This table lists the change in volume per atom and density of states near the Fermi level of 18 point defects in crystals that contain titanium. The values were calculated with r2SCAN+rVV10 in the unnamed code.

| crystal | crystal structure | defect | change in volume (%) | DOS within 0.4 eV of the Fermi level (states/eV per atom) |
|---|---|---|---|---|
| Ti3VAl2C2 | P3m1 | Mn-doped, cell of 32 atoms | −0.799 | 0.414 |
| Ti3AlC2 | P6_3/mmc | V-doped, cell of 48 atoms | −0.682 | 0.297 |
| Ti2Cu | I4/mmm | 11.1% Ni | −0.589 | 0.636 |
| TiCr2 | cubic Laves | Mn-doped, cell of 24 atoms | −0.408 | 0.578 |
| Ti5Ni4P4 | I4/m | Co-doped, cell of 26 atoms | −0.197 | 0.661 |
| Ti2MoSi2 | P4/mbm | W-doped, cell of 30 atoms | −0.095 | 0.444 |
| Ti2O | CdI2 type | Mo-doped, cell of 27 atoms | 0.042 | 0.411 |
| Ti2In5 | P4/mbm | Mg-doped, cell of 28 atoms | 0.122 | 0.653 |
| Ti3Au | Pm-3n | Ta-doped, cell of 32 atoms | 0.254 | 0.934 |
| Ti2Rh | I4/mmm | 2.78% Nb | 0.254 | 0.537 |
| Ti3WSi3Ge | Pm | 8.33% Al | 0.319 | 0.516 |
| Ti2SiGe | Pmmm | 25% Ga | 0.368 | 0.545 |
| Ti2Pd | I4/mmm | Nb-doped, cell of 27 atoms | 0.581 | 0.707 |
| TiMoSi | Ima2 | 12.5% Ta | 0.721 | 0.683 |
| Ti7TaC4 | R3m | Zr-doped, cell of 48 atoms | 0.959 | 0.514 |
| TiPdMoS6 | Cm | Sb-doped, cell of 45 atoms | 1.716 | 0.271 |
| TiCo2 | cubic Laves | Pt-doped, cell of 24 atoms | 2.436 | 1.316 |
| Ti4Te3Se3S2 | P3m1 | 25% Sb | 4.123 | 0.501 |

The table spans values of the change in volume per atom from −0.799 % to 4.123 %. The top value is found for Ti4Te3Se3S2 with 25% Sb. The bottom value is found for Mn-doped Ti3VAl2C2. Knowing the change in volume per atom of a crystal in this table does not help much to guess its density of states near the Fermi level.